### Calculated Fermi velocity and density of states near the Fermi level of crystals with the Heusler structure

The Fermi velocity and density of states near the Fermi level given here for 11 crystals with the Heusler structure are calculated values, obtained with SCAN in VASP 6.6.1. The mean atomic mass listed in the table is obtained from the formula alone.

```
crystal  mean Fermi velocity (×10⁵ m/s)  DOS within 0.2 eV of the Fermi level (states/eV per atom)  mean atomic mass (u)
CdNi2Ru                             2.7                                                      0.974                    83
ZrAlNi2                             3.7                                                      0.745                    59
ZrGaNi2                             3.4                                                      0.745                    70
LiNi2Sn                             5.3                                                      0.607                    61
AlGaCo2                             2.8                                                      0.475                    54
LiZrPt2                             8.7                                                      0.412                   122
LiAl2Rh                             8.7                                                      0.346                    41
Li2AgSb                             6.8                                                      0.283                    61
Li2MgTl                            10.6                                                      0.279                    61
LiGa2Pt                            10.5                                                      0.237                    85
LiIn2Pt                            12.2                                                      0.218                   108
```

The Fermi velocity ranges from 2.7 ×10⁵ m/s for CdNi2Ru to 12.2 ×10⁵ m/s for LiIn2Pt. In most cases, the density of states near the Fermi level is lower where the Fermi velocity is higher. An exception is formed by ZrAlNi2 and AlGaCo2: ZrAlNi2 has the higher Fermi velocity (3.7 ×10⁵ m/s against 2.8 ×10⁵ m/s), yet its density of states near the Fermi level is higher (0.745 states/eV per atom against 0.475 states/eV per atom). For the 7 crystals that contain lithium, the mean Fermi velocity amounts to 9.0 ×10⁵ m/s. For all others it is 3.1 ×10⁵ m/s.